On the distance to the site's neighbours and maximum gap near the Fermi level of point defects in crystals that contain sulfur

This section records the distance to the site's neighbours and maximum gap near the Fermi level calculated for 11 point defects in crystals that contain sulfur. All values came from PBEsol calculations carried out in GPAW 26.7.0.

| crystal | crystal structure | defect | mean distance to neighbours (Å) | max. gap near the Fermi level (eV) |
|---|---|---|---|---|
| CdS | zinc blende | Te-doped, cell of 32 atoms | 2.7474 | 0.9 |
| Ga2In2SeS3 | – | 25% Ge, sheet | 2.4964 | 1.0 |
| HfSn2SeS5 | – | 6.67% P, sheet | 2.5580 | 0.6 |
| GeSnS4 | – | 25% Al, sheet | 2.4468 | 1.0 |
| GeS2 | – | 8.33% In, sheet | 2.4672 | 1.4 |
| FeS2 | Pa-3 | 12.5% P | 2.2187 | 0.2 |
| Hf3Se5S | – | Te-doped, sheet, cell of 36 atoms | 2.8716 | 0.4 |
| HfSeS | – | 8.33% I, sheet | 2.9985 | 0.6 |
| NbCu3S4 | P-43m | 6.25% P | 2.3257 | 1.5 |
| Cd2SeS | P-4m2 | 25% Mn | 2.4353 | 0.3 |
| SnSeS | – | 25% Cl, sheet | 2.7809 | 0.9 |

No crystal in the table exceeded HfSeS with 8.33% I in distance to the site's neighbours (2.9985 Å), and none fell below FeS2 with 12.5% P (2.2187 Å). The distance to the site's neighbours and the maximum gap near the Fermi level did not appear to be related in any clear way for these crystals.